# Table of shear modulus, mean nearest-neighbour distance and Debye temperature for crystals that contain tungsten

This page collects the shear modulus, mean nearest-neighbour distance and Debye temperature of 6 crystals that contain tungsten, as calculated with PBE in VASP.

| crystal | structure | shear modulus (GPa) | mean nearest-neighbour distance (Å) | elastic Debye temperature (K) |
|---|---|---|---|---|
| WSi2 | I4/mmm | 189 | 2.613 | 605 |
| WSiC2 | R3m | 115 | 1.939 | 543 |
| NiIrW2 | Pmmm | 133 | 2.669 | 374 |
| Ta2OsW | Heusler | 133 | 2.781 | 350 |
| TaW3 | Fm-3m | 121 | 2.781 | 335 |
| WSn2 | P6_222 | 66 | 2.924 | 290 |

Of all the entries, WSn2 comes out with the largest mean nearest-neighbour distance (2.924 Å) and WSiC2 with the smallest mean nearest-neighbour distance (1.939 Å). Crystals with a larger mean nearest-neighbour distance mostly show a lower Debye temperature, with some exceptions. One exception is WSi2 against WSiC2: WSi2 has the larger mean nearest-neighbour distance (2.613 Å against 1.939 Å), yet its Debye temperature is higher, at 605 K compared with 543 K.